### Calculated mean nearest-neighbour distance and density of states near the Fermi level of films that contain tungsten

The following table summarizes the mean nearest-neighbour distance and density of states near the Fermi level of 9 films that contain tungsten, as calculated with VASP at the PBE level.

| crystal | crystal structure | film | mean nearest-neighbour distance (Å) | DOS within 0.2 eV of the Fermi level (states/eV per atom) |
|---|---|---|---|---|
| Nb2W4Mo3(001) | – | 14 Å, Nb at the surface | 2.725 | 0.912 |
| NbWMo(010) | – | 9 Å, Mo at the surface | 2.724 | 0.858 |
| Mg5In2W7(100) | – | 12 Å, In at the surface | 2.710 | 0.687 |
| TaW(100) | P2/m | 9.4 Å | 2.659 | 0.833 |
| VW2Si4Ge2(010) | Fmmm | 15.9 Å | 2.584 | 0.544 |
| W3Si5Ge(010) | Fmm2 | 6.9 Å | 2.532 | 0.704 |
| Nb2WCN2(010) | Amm2 | 13.3 Å | 2.178 | 0.351 |
| WN(10-10) | – | 8 Å, W at the surface | 1.985 | 0.513 |
| AlWCN(11-20) | P3m1 | 4.7 Å | 1.905 | 0.433 |

Among the crystals considered, Nb2W4Mo3(001) has the highest density of states near the Fermi level, at 0.912 states/eV per atom, while the lowest density of states near the Fermi level, 0.351 states/eV per atom, is obtained for Nb2WCN2(010). On the whole, crystals with a larger mean nearest-neighbour distance are found to have a higher density of states near the Fermi level. This tendency does not hold for Mg5In2W7(100) and TaW(100). Although Mg5In2W7(100) has the larger mean nearest-neighbour distance of the two (2.710 Å against 2.659 Å), its density of states near the Fermi level, 0.687 states/eV per atom, is lower than that of TaW(100), 0.833 states/eV per atom.